Crystals of space group P3m1 that contain carbon: calculated density of states near the Fermi level, lattice parameter a and density

Here we have 10 crystals of space group P3m1 that contain carbon, and for each of them the density of states near the Fermi level, lattice parameter a and density as calculated with LDA. The calculations were run in CP2K.

| crystal | DOS within 0.2 eV of the Fermi level (states/eV per atom) | a (Å) | density (g/cm³) |
|---|---|---|---|
| GeSn2C | 0.161 | 3.839 | 6.44 |
| Si2Ge5C | 0.064 | 3.733 | 4.84 |
| MgAl2GeC | 0.183 | 3.690 | 3.61 |
| Si3Ge2C | 0.123 | 3.597 | 3.98 |
| GeSn5C4 | 0.330 | 3.456 | 6.72 |
| Si3Ge3C2 | 0.219 | 3.377 | 4.56 |
| SiSn3C2 | 0.298 | 3.217 | 6.32 |
| Si4Ge2PbC3 | 0.175 | 3.123 | 5.77 |
| ZrMoCN | 0.671 | 3.008 | 7.94 |
| V2Ge2SnC | 0.700 | 2.976 | 6.46 |

No crystal in the table exceeds V2Ge2SnC in density of states near the Fermi level, which reaches 0.700 states/eV per atom there, and none falls below Si2Ge5C, at 0.064 states/eV per atom. If we compare the lattice parameter a with the density of states near the Fermi level, the one generally rises as the other falls, though not in every case.

The tendency does not always hold. For GeSn5C4 the lattice parameter a is 3.456 Å, for Si4Ge2PbC3 it is 3.123 Å. The density of states near the Fermi level of GeSn5C4 is 0.330 states/eV per atom, which is higher than the 0.175 states/eV per atom of Si4Ge2PbC3. Grouping by whether they contain silicon, we find a mean density of states near the Fermi level of 0.176 states/eV per atom for the 5 that do and 0.409 states/eV per atom for those that do not.

Calculations of this kind do not show whether all of these crystals can be made, and some of them exist only on paper.